This entry covers 10 crystals that contain aluminium. Their minimum direct gaps come from TPSS calculations run in VASP. All calculations start from structures that had already been relaxed with PBE. The mean atomic mass needs no calculation, since the formula alone fixes it.

```json
[
  {"crystal": "AlSb (wurtzite)", "minimum direct gap (eV)": 1.10, "mean atomic mass (u)": 74},
  {"crystal": "ScAl3O6 (P-3m1)", "minimum direct gap (eV)": 4.20, "mean atomic mass (u)": 22},
  {"crystal": "Al3Sb2As (P-4m2)", "minimum direct gap (eV)": 0.88, "mean atomic mass (u)": 67},
  {"crystal": "Al2Ga2InSb5 (Imm2)", "minimum direct gap (eV)": 0.29, "mean atomic mass (u)": 92},
  {"crystal": "AlCuO2 (P6_3/mmc)", "minimum direct gap (eV)": 2.60, "mean atomic mass (u)": 31},
  {"crystal": "SrAl2SnO6 (R32)", "minimum direct gap (eV)": 0.77, "mean atomic mass (u)": 36},
  {"crystal": "ScAl2GaO6 (R3)", "minimum direct gap (eV)": 4.63, "mean atomic mass (u)": 26},
  {"crystal": "LaAl2BiO6 (R32)", "minimum direct gap (eV)": 2.87, "mean atomic mass (u)": 50},
  {"crystal": "AlP (zinc blende)", "minimum direct gap (eV)": 3.42, "mean atomic mass (u)": 29},
  {"crystal": "HfAl2PbO6 (R32)", "minimum direct gap (eV)": 3.20, "mean atomic mass (u)": 54}
]
```

Crystals with a larger minimum direct gap mostly have a lower mean atomic mass. AlSb and SrAl2SnO6 go against this: AlSb has a minimum direct gap of 1.10 eV and SrAl2SnO6 one of 0.77 eV, but the mean atomic mass is 74 u for AlSb and 36 u for SrAl2SnO6, so that of AlSb is higher. Looking at the minimum direct gap, Al2Ga2InSb5 is at the low end of the table with 0.29 eV and ScAl2GaO6 at the high end with 4.63 eV. Splitting the table helps here: 3 crystals contain antimony, with a mean minimum direct gap of 0.76 eV, against 3.10 eV for the others.